Here are 10 films with (010) faces that contain oxygen with their mean nearest-neighbour distance and surface energy. Every value comes from an r2SCAN calculation run in VASP.

\begin{tabular}{lrrrr}
\hline
crystal & crystal structure & film & mean nearest-neighbour distance (Å) & surface energy (J/m²) \\
\hline
Au2O3(010) & Fdd2 & 6.4 Å & 1.97 & 1.4 \\
MgZnO2(010) & Cm & 6.5 Å & 1.91 & 1.4 \\
HfSiO4(010) & Cmmm & 9.8 Å & 1.85 & 1.7 \\
NaMoO3F(010) & P2\_1/m & 7.4 Å & 1.90 & 0.4 \\
Li5AlO4(010) & Pmmn & 12.8 Å & 1.83 & 1.1 \\
LiBO2(010) & P2\_1/c & 6.6 Å & 1.48 & 0.7 \\
LaCO(010) & C2/m & 7.9 Å & 1.94 & 0.9 \\
NaNO2(010) & Imm2 & 8.1 Å & 1.54 & 0.5 \\
CsO(010) & Immm & 6.4 Å & 2.18 & 0.2 \\
Nb2O5(010) & Pmmn & 6.4 Å & 1.87 & 0.8 \\
\hline
\end{tabular}

CsO(010) has the largest mean nearest-neighbour distance in the table, at 2.18 Å, and LiBO2(010) the smallest, at 1.48 Å. Knowing the mean nearest-neighbour distance of a crystal here tells you little about its surface energy. A similar mean nearest-neighbour distance does not guarantee a similar surface energy. HfSiO4(010) and Nb2O5(010) are close in mean nearest-neighbour distance (1.85 Å and 1.87 Å) yet differ clearly in surface energy (1.7 J/m² and 0.8 J/m²).